I calculated the minimum direct gap, mean nearest-neighbour distance, effective hole mass and density of 6 crystals of three elements with LDA in Quantum ESPRESSO 7.5, and the results are in the table below.

| crystal | structure | minimum direct gap (eV) | mean nearest-neighbour distance (Å) | hole mass (mₑ) | density (g/cm³) |
|---|---|---|---|---|---|
| B3AsP2 | I-4m2 | 0.997 | 1.969 | 0.265 | 3.9 |
| MgHF | half-Heusler | 4.095 | 2.078 | 0.817 | 2.7 |
| YTaS4 | P2/c | 1.108 | 2.422 | 0.395 | 5.4 |
| ScAlO3 | R3c | 4.878 | 1.897 | 1.077 | 4.2 |
| CaBe2P2 | P-3m1 | 1.261 | 2.326 | 0.254 | 2.6 |
| CaMg3O8 | R-3 | 3.444 | 1.683 | 1.570 | 3.4 |

Of all the crystals here, YTaS4 has the largest mean nearest-neighbour distance (2.422 Å), while CaMg3O8 has the smallest (1.683 Å). The mean nearest-neighbour distance and the effective hole mass mostly move in opposite directions here: when the mean nearest-neighbour distance is larger, the effective hole mass tends to be smaller. MgHF and B3AsP2 go against this. The mean nearest-neighbour distance of MgHF is larger (2.078 Å against 1.969 Å), but its effective hole mass is larger than that of B3AsP2 (0.817 mₑ against 0.265 mₑ). As a rule, LDA underestimates volumes slightly compared with measurements, and the densities come out slightly too high as a result.